Calculations with sX-LDA, carried out in VASP, yielded the band gaps of the 11 crystals that contain cadmium shown in the table. Prior to these calculations, the structures were relaxed with r2SCAN. No calculation is involved in the mean atomic mass, which is given by the formula of each crystal. Whether each of these crystals can actually be made is not established by such calculations. Some of them are known only on paper.

```
crystal	structure	band gap (eV)	mean atomic mass (u)
CdO	R3m	0.97	64.20
Cd2TeSe	P4/nmm	0.00	107.85
LaCdPO	R-3m	1.77	74.57
Zn2Cd2Te3Se	P3m1	0.82	102.17
CdTe	zinc blende	1.18	120.00
Zn3CdO4	Pmm2	1.96	46.57
Zn3CdS4	Pmm2	2.55	54.60
Cd3TeSeS	Imm2	1.01	95.98
Cd2HgSe3	P3m1	0.62	110.39
Cd2HgTe3	P3m1	0.57	134.70
Zn3CdSe4	Pmm2	1.89	78.05
```

Values of band gap extend from 0.00 eV, calculated for Cd2TeSe, up to 2.55 eV, calculated for Zn3CdS4. A general tendency is observed for the mean atomic mass to fall as the band gap rises. The tendency is not followed by CdTe and Zn2Cd2Te3Se. Although the band gap of CdTe is larger (1.18 eV against 0.82 eV), its mean atomic mass is higher than that of Zn2Cd2Te3Se (120.00 u against 102.17 u).